## Crystals that contain tungsten: minimum direct gaps

The table lists the minimum direct gaps of 16 crystals that contain tungsten, calculated with LDA in GPAW. The crystal structures had been relaxed beforehand with r2SCAN+rVV10. The mean atomic mass is not a calculated result but follows from the formula.

| crystal | mean atomic mass (u) | minimum direct gap (eV) |
|---|---|---|
| W4Te7Se (P3m1) | 142 | 0.61 |
| WMo3Te8 (Pmm2) | 124 | 0.88 |
| W4Te7Se (Cm) | 142 | 0.88 |
| WMoTe4 (P-6m2) | 132 | 0.89 |
| WTe2 (P6_3/mmc) | 146 | 0.96 |
| W2TeS3 (P3m1) | 99 | 1.00 |
| WMoTe4 (Cmm2) | 132 | 1.04 |
| WMo3Se8 (Pmm2) | 92 | 1.15 |
| W4TeSe3S4 (Pm) | 102 | 1.20 |
| WMo3O8 (Pmm2) | 50 | 1.33 |
| WSe2 (P6_3/mmc) | 114 | 1.47 |
| WMo3S8 (Pmm2) | 61 | 1.49 |
| WS2 (P6_3/mmc) | 83 | 1.74 |
| WCl6 (Im-3m) | 57 | 1.94 |
| WMoO6 (Pmn2_1) | 47 | 2.10 |
| WMoO6 (Pm) | 47 | 2.36 |

The minimum direct gap of WMoO6 (Pm) is the largest in the table, at 2.36 eV, and that of W4Te7Se (P3m1) the smallest, at 0.61 eV. Where the minimum direct gap is larger, the mean atomic mass is mostly lower.

Compare WSe2 with WMo3Se8: the minimum direct gap is 1.47 eV against 1.15 eV, so larger for WSe2, while the mean atomic mass of WSe2 is higher, 114 u against 92 u. Another exception is WS2. Although it has a larger minimum direct gap than WMo3O8 (1.74 eV compared with 1.33 eV), its mean atomic mass of 83 u is higher than the 50 u found for WMo3O8. Of the entries, 8 contain tellurium. Their mean minimum direct gap is 0.93 eV, compared with 1.70 eV for the others. With minimum direct gap values of 1.47 eV and 1.49 eV, WSe2 and WMo3S8 are nearly matched, while their mean atomic mass values of 114 u and 61 u are not. Moving one element down its group gives WS2 1.74 eV, WSe2 1.47 eV, WTe2 0.96 eV, and the minimum direct gap decreases at each step.